None of the numbers below were measured. The mean nearest-neighbour distance and effective electron mass of these 7 crystals that contain aluminium were calculated with PBE in CP2K.

| crystal | structure | mean nearest-neighbour distance (Å) | electron mass (mₑ) |
|---|---|---|---|
| ScAlGa2O6 | Cm | 1.916 | 0.33 |
| MgAl2C2 | P-3m1 | 2.110 | 0.35 |
| Al4Sb3As | R3m | 2.617 | 0.09 |
| AlInB2P4 | Amm2 | 2.153 | 0.51 |
| Al4SbAsP2 | R3m | 2.442 | 0.35 |
| Sc3AlInN5 | C2/c | 2.174 | 0.64 |
| Al2InN3 | P6_3mc | 1.938 | 0.22 |

Knowing the effective electron mass of a crystal here tells you little about its mean nearest-neighbour distance. Among the 3 crystals that contain indium, the mean effective electron mass is 0.46 mₑ. The remaining crystals average 0.28 mₑ.